## Crystals that contain ruthenium compared by mean nearest-neighbour distance, minimum optical phonon frequency and elastic constant C11

The table lists the mean nearest-neighbour distance, minimum optical phonon frequency and elastic constant C11 of 17 crystals that contain ruthenium, all calculated with PET-OMat-S in UPET.

```
crystal               mean nearest-neighbour distance (Å)  min. optical phonon at Γ (cm⁻¹)  C11 (GPa)
Cu2Ru (antifluorite)                                 2.48                            164.7     112.92
Mn3Ru3Sn2 (P4mm)                                     2.67                             85.4     157.43
Y2FeRuSi2 (P-4m2)                                    2.57                            121.6     186.06
IrRuSi4 (R-3m)                                       2.46                             73.1     241.78
IrRuGePb (P4mm)                                      2.71                             30.0     247.79
Al3CoNiRu (P4mm)                                     2.52                            134.5     249.48
Ta4Co4NiRu (P4/mmm)                                  2.61                             52.9     249.70
ScNi2RuO6 (R3)                                       1.99                            162.8     271.21
Ru6SiGe2 (P-6)                                       2.43                             59.1     272.08
Ru4SiGe (P-6)                                        2.42                             57.1     290.39
Ru4SiGe3 (R3)                                        2.44                            114.2     290.60
NbRu (P4/mmm)                                        2.76                            142.2     297.97
AlGaRu4O8 (F-43m)                                    1.93                            150.6     300.19
Fe2Ni2Ru (I4mm)                                      2.52                            107.5     321.86
AgRu3 (I4/mmm)                                       2.71                            108.2     330.94
CoPdRu2 (P4/mmm)                                     2.59                            118.1     383.35
Hf3RuN4 (R-3m)                                       2.22                             84.4     470.52
```

No crystal in the table exceeds the elastic constant C11 of Hf3RuN4, and none falls below that of Cu2Ru. Knowing the elastic constant C11 of a crystal here says little about its mean nearest-neighbour distance. NbRu and AlGaRu4O8 nearly match in elastic constant C11 (297.97 GPa and 300.19 GPa). In mean nearest-neighbour distance they are clearly apart, with 2.76 Å for NbRu and 1.93 Å for AlGaRu4O8.